# Computed work function and maximum atomic spin moment for a set of films with (110) faces that contain nickel

Here we compare 12 films with (110) faces that contain nickel in terms of their work function and maximum atomic spin moment. The values were computed with r2SCAN, using VASP 6.6.1. These calculations start from structures previously relaxed with PBEsol.

| crystal | crystal structure | film | work function (eV) | max. spin moment of an atom (μB) |
|---|---|---|---|---|
| FeNi2Pt(110) | Pmmm | 6.3 Å | 5.1 | 3.2 |
| CoNiPt(110) | I4mm | 9.3 Å | 5.0 | 2.2 |
| CoNiPd2(110) | Pmmm | 4.3 Å | 5.0 | 2.2 |
| Fe2CoNi(110) | Pmmm | 6.1 Å | 5.0 | 3.0 |
| CoNiCu2(110) | Pmmm | 4.1 Å | 4.9 | 2.0 |
| NiCu(110) | P4/mmm | 3.5 Å | 4.8 | 0.7 |
| CoNi(110) | P4/mmm | 10.3 Å | 4.7 | 2.1 |
| FeNi(110) | P4/mmm | 5.2 Å | 4.6 | 3.1 |
| MnNiSb(110) | half-Heusler | 10.3 Å | 4.6 | 4.0 |
| MnNi2Sn(110) | Heusler | 4.2 Å | 4.5 | 4.0 |
| Ni(110) | fcc | 4.9 Å | 4.3 | 0.9 |
| Fe4Ni(110) | I4/m | 8.9 Å | 3.9 | 3.1 |

In this set, no crystal exceeds FeNi2Pt(110) in work function (5.1 eV), and none falls below Fe4Ni(110) (3.9 eV). In this table, the work function and the maximum atomic spin moment show no clear relation to each other. For the 5 crystals that contain cobalt, the work function averages 4.9 eV. The other crystals in the table average 4.5 eV.